Listed below are the calculated volume per atom, shear modulus and elastic constant C44 of 13 crystals that contain nitrogen. The calculations were done with PET-OMat-S in UPET.

| crystal | volume per atom (Å³) | shear modulus (GPa) | C44 (GPa) |
|---|---|---|---|
| ZrNb2CN2 (P3m1) | 11.6 | 133.8 | 173 |
| Ta2NbCN2 (P-6m2) | 11.2 | 195.2 | 171 |
| ZrAlN2 (P-3m1) | 10.7 | 145.4 | 110 |
| ZrHfTiN3 (I4mm) | 11.3 | 137.9 | 109 |
| CaMgTa2N4 (I-4m2) | 11.2 | 138.2 | 101 |
| Al2PN (R-3m) | 12.0 | 53.7 | 90 |
| Hf3Sn3N8 (R-3m) | 13.5 | 80.2 | 70 |
| Al2GaIn3N6 (P31m) | 13.5 | 78.2 | 67 |
| ScAlN2 (P3m1) | 12.6 | 61.6 | 63 |
| AlGaIn4N6 (P3m1) | 14.4 | 66.1 | 57 |
| In3As2N (I-4m2) | 24.4 | 28.4 | 34 |
| Y2AlInN4 (P3m1) | 15.9 | 33.8 | 31 |
| TiCdN2 (R-3m) | 11.6 | 63.3 | 25 |

Looking down the table, one sees that the shear modulus mostly follows the elastic constant C44: crystals with a higher elastic constant C44 usually have a higher shear modulus. A comparison of Al2PN with AlGaIn4N6 runs against this tendency: Al2PN has a higher elastic constant C44 (90 GPa against 57 GPa), and yet its shear modulus, 53.7 GPa, is lower than the 66.1 GPa of AlGaIn4N6. The elastic constant C44 is highest for ZrNb2CN2 (173 GPa) and lowest for TiCdN2 (25 GPa).